Using UPET 0.3.1 with PET-MAD-S 1.6, the formation energy, bulk modulus and Young's modulus were calculated for 7 crystals of space group Fm-3m. The table shows the results. Only the formula is needed for the mean atomic mass, so it does not depend on the calculations.

| crystal | formation energy (eV/atom) | bulk modulus (GPa) | Young's modulus (GPa) | mean atomic mass (u) |
|---|---|---|---|---|
| Li3Ag | −0.1226 | 25.52 | 23 | 32.2 |
| LaSc3 | 0.1133 | 39.60 | 38 | 68.4 |
| SrGeF6 | −3.3178 | 55.35 | 51 | 34.3 |
| K2MgZnF6 | −3.2320 | 81.94 | 115 | 28.2 |
| NbW3 | −0.0403 | 202.11 | 260 | 161.1 |
| Pt7Sn | −0.1963 | 232.97 | 133 | 185.5 |
| HfTaIr6 | −0.8004 | 260.11 | 465 | 189.1 |

For the Young's modulus, the extremes are HfTaIr6 at 465 GPa and Li3Ag at 23 GPa. On the whole, the bulk modulus is higher where the Young's modulus is higher. Against this tendency, NbW3 has a higher Young's modulus than Pt7Sn (260 GPa against 133 GPa) and still a lower bulk modulus (202.11 GPa against 232.97 GPa).